For 13 crystals of space group R-3c that contain oxygen, the density, mean nearest-neighbour distance and lattice parameter c were calculated with r2SCAN in GPAW 26.7.0 and are given in the table.

| crystal | density (g/cm³) | mean nearest-neighbour distance (Å) | c (Å) |
|---|---|---|---|
| CaSiO3 | 2.788 | 1.7375 | 16.352 |
| LaVO3 | 6.541 | 2.0808 | 13.433 |
| AlBiO3 | 8.713 | 2.0085 | 12.982 |
| CaGeO3 | 3.694 | 1.8405 | 16.193 |
| MgGeO3 | 4.401 | 1.7946 | 14.371 |
| LiTaO3 | 7.338 | 1.9832 | 13.668 |
| LaNiO3 | 7.303 | 2.0362 | 13.097 |
| ZnCO3 | 4.466 | 1.4500 | 14.941 |
| MgCO3 | 3.010 | 1.4491 | 14.960 |
| TeO3 | 6.432 | 1.9023 | 12.994 |
| MgSiO3 | 3.159 | 1.6894 | 14.619 |
| CaCO3 | 2.702 | 1.5023 | 16.984 |
| CdCO3 | 4.986 | 1.4894 | 16.278 |

- Of all entries, CaCO3 has the largest lattice parameter c, at 16.984 Å, and AlBiO3 the smallest, at 12.982 Å.
- As a rule, a larger lattice parameter c goes with a lower density, though not in every case.
- The tendency fails for CdCO3 and MgSiO3. Although CdCO3 has the larger lattice parameter c (16.278 Å against 14.619 Å), its density is higher (4.986 g/cm³ against 3.159 g/cm³).
- The series CaCO3 16.984 Å, CaSiO3 16.352 Å, CaGeO3 16.193 Å changes one element down a group, and each step gives a fall in lattice parameter c.